**Crystals of the NiAs type compared by maximum zone-centre phonon frequency without LO shift, minimum optical phonon frequency and mean nearest-neighbour distance**

The table below gives the calculated maximum zone-centre phonon frequency without LO shift, minimum optical phonon frequency and mean nearest-neighbour distance of 17 crystals of the NiAs type, obtained with PET-OMat-S in UPET. The mean atomic mass is not a calculated result but follows from the formula.

```
crystal  max. phonon at Γ, no LO shift (cm⁻¹)  min. optical phonon at Γ (cm⁻¹)  mean nearest-neighbour distance (Å)  mean atomic mass (u)
PbTe                                      105                              -29                               3.3061                   167
RhBi                                      179                               95                               2.8009                   156
RhPb                                      162                               99                               2.7840                   155
PbSe                                      144                              -40                               3.1275                   143
CoPt                                      230                               66                               2.6494                   127
TaCu                                      360                              108                               2.4539                   122
RhSn                                      189                              136                               2.7061                   111
CdSe                                      157                               53                               2.8870                    96
MnSb                                      227                              113                               2.7428                    88
CoRh                                      248                               96                               2.5918                    81
TiSe                                      259                              165                               2.6028                    63
ZnCo                                      267                               89                               2.5709                    62
MoN                                       552                              156                               2.1788                    55
ZrC                                       595                              200                               2.3578                    52
AlAs                                      325                              140                               2.6549                    51
TiS                                       366                              225                               2.4804                    40
NiB                                      1106                              201                               1.9182                    35
```

On the whole, the mean nearest-neighbour distance is smaller where the maximum zone-centre phonon frequency without LO shift is higher. One exception is AlAs, whose maximum zone-centre phonon frequency without LO shift of 325 cm⁻¹ is higher than the 248 cm⁻¹ of CoRh, whilst its mean nearest-neighbour distance, 2.6549 Å, is larger than 2.5918 Å. The mean nearest-neighbour distance ranges from 1.9182 Å for NiB to 3.3061 Å for PbTe. The phonon frequencies below give imaginary modes as negative values. Such a mode means the structure cannot be stable in this form.